Below are 9 crystals of space group R3m. The columns give their elastic constant C13 and elastic constant C33. These values come from PET-OMat-S calculations in UPET. The mean atomic mass is not a calculated result. It follows from the formula.

| crystal | mean atomic mass (u) | C13 (GPa) | C33 (GPa) |
|---|---|---|---|
| Nb3VWC5 | 57.4 | 207 | 473.83 |
| Au3Pt4 | 195.9 | 152 | 248.91 |
| Ni4PdPt2 | 104.5 | 131 | 327.02 |
| FeCoNiPt | 92.1 | 112 | 316.47 |
| Au3Pd3Sn2 | 143.4 | 91 | 120.69 |
| NaLiTa3MnO8 | 54.0 | 74 | 141.70 |
| Ti2AlNi2Sb | 60.3 | 71 | 215.26 |
| Ga4SbAs2P3 | 64.3 | 33 | 89.16 |
| SrZnTeSe | 89.9 | 26 | 67.13 |

Crystals with a higher elastic constant C33 mostly have a higher elastic constant C13 as well. This is a tendency, not a strict rule. An exception: Ti2AlNi2Sb has an elastic constant C33 of 215.26 GPa, above the 120.69 GPa of Au3Pd3Sn2. Its elastic constant C13, 71 GPa, is lower than the 91 GPa of Au3Pd3Sn2. The highest elastic constant C33 belongs to Nb3VWC5, with 473.83 GPa. The lowest belongs to SrZnTeSe, with 67.13 GPa.